**Survey of density and mean nearest-neighbour distance across crystals of space group Pm-3m**

For 11 crystals of space group Pm-3m, the density and mean nearest-neighbour distance were calculated with PET-MAD-S 1.6 using UPET 0.3.1, and the results are collected in the table below. The mean atomic mass is not a calculated result but follows directly from the chemical formula.

```
crystal	mean atomic mass (u)	density (g/cm³)	mean nearest-neighbour distance (Å)
Li8Te3O	38	3.40	2.41
Mg3NF3	21	3.21	2.10
Ca3SbN	51	3.74	2.62
NaLi3F4	15	2.65	2.11
K3IO	52	2.92	2.86
Ba3PbO	127	6.41	2.97
Ba3SrS4	78	4.09	3.17
Ti3AlC	37	4.19	2.26
Sc3InN4	38	5.44	2.27
Lu4Se3S	121	9.36	2.78
Zn3CdF8	38	5.78	2.19
```

On balance, a larger mean nearest-neighbour distance goes with a higher mean atomic mass in this set. NaLi3F4 and Mg3NF3 illustrate an exception: the mean nearest-neighbour distance of NaLi3F4 (2.11 Å) is larger than that of Mg3NF3 (2.10 Å), but the mean atomic mass of NaLi3F4 (15 u) is lower than that of Mg3NF3 (21 u).